# Point defects in crystals that contain gold: density of states near the Fermi level and distance to the site's neighbours

11 point defects in crystals that contain gold. Columns: density of states near the Fermi level and distance to the site's neighbours. Values calculated with PBEsol, run in VASP.

| crystal | crystal structure | defect | DOS within 0.4 eV of the Fermi level (states/eV per atom) | mean distance to neighbours (Å) |
|---|---|---|---|---|
| In3Ag12Au | Pmmm | 4.17% Cd | 0.28 | 2.929 |
| InAu3 | Pmmn | 25% Cd | 0.31 | 2.927 |
| GaAu | Pnma | 12.5% Si | 0.26 | 2.694 |
| InAuSn2 | P-6m2 | 12.5% Zn | 0.45 | 2.845 |
| Al2Au | antifluorite | Zn-doped, cell of 24 atoms | 0.27 | 2.589 |
| SrAu5 | P6/mmm | 16.7% Cs | 0.34 | 3.549 |
| NiAuO2 | P-4m2 | 6.25% Cl | 0.64 | 2.091 |
| HfAu2 | I4/mmm | Al-doped, cell of 27 atoms | 0.37 | 2.853 |
| YAuSn | P6_3mc | 25% Cd | 0.32 | 2.962 |
| InAu2Bi | P-6m2 | 25% Ag | 0.35 | 2.870 |
| MnAuSb | half-Heusler | Fe-doped, cell of 24 atoms | 0.61 | 2.759 |

Checked distance to the site's neighbours against density of states near the Fermi level: no clear connection in these data. SrAu5 with 16.7% Cs has the largest distance to the site's neighbours in the table, 3.549 Å. NiAuO2 with 6.25% Cl has the smallest, 2.091 Å.